For each of 18 crystals that contain bismuth, the following table gives the density, bulk modulus, elastic constant C44 and elastic constant C13 as calculated with r2SCAN in the unnamed code.

```
crystal             density (g/cm³)  bulk modulus (GPa)  C44 (GPa)  C13 (GPa)
V2MnCoBi2 (R3m)               10.16                 146       58.0      124.6
MgBi2O6 (P4_2/mnm)             7.81                 141       69.6      102.4
LaScFeBiO6 (R3)                6.99                 125       59.3       70.4
ScFeBi2O6 (R3)                 7.75                  97       34.3       39.6
KBiO2 (R-3m)                   6.67                  76       35.0       44.6
Al2GaBiAs2 (P3m1)              5.19                  60       31.3       29.5
Ga3BiAs2 (I-4m2)               6.14                  59       43.9       41.5
Al2InBiAs2 (P3m1)              5.31                  55       21.9       32.7
In5Bi2P3 (I-4m2)               5.93                  52       27.7       40.5
Sr2SnBiP2 (P4mm)               5.28                  45       16.0       13.7
AlGaBi2 (P3m1)                 6.64                  44       20.1       19.2
Mg3Bi2 (P-3m1)                 5.84                  41       14.0       19.8
LiMgBi (P4/nmm)                5.76                  37       29.8       19.3
LiIn2BiS2 (I-4m2)              5.17                  37       21.2       30.5
LiIn2BiSe2 (I-4m2)             5.56                  34       20.0       26.7
Li2MgBi (P4/mmm)               4.90                  33       24.2        9.1
BaSrBiCl (P4/mmm)              5.08                  29       10.5        5.8
CsMgBi (P4/nmm)                5.24                  17        6.3        9.7
```

In most cases, a higher elastic constant C44 goes together with a higher bulk modulus. One deviation concerns Li2MgBi and Sr2SnBiP2, where the elastic constant C44 is higher for Li2MgBi (24.2 GPa, compared with 16.0 GPa for Sr2SnBiP2) but the bulk modulus of Li2MgBi (33 GPa) is lower than that of Sr2SnBiP2 (45 GPa). With 69.6 GPa, MgBi2O6 shows the highest elastic constant C44 in the table, while the lowest elastic constant C44, 6.3 GPa, belongs to CsMgBi. Splitting the table into the 4 crystals that contain oxygen and the rest gives mean values of elastic constant C44 of 49.5 GPa and 24.6 GPa, respectively.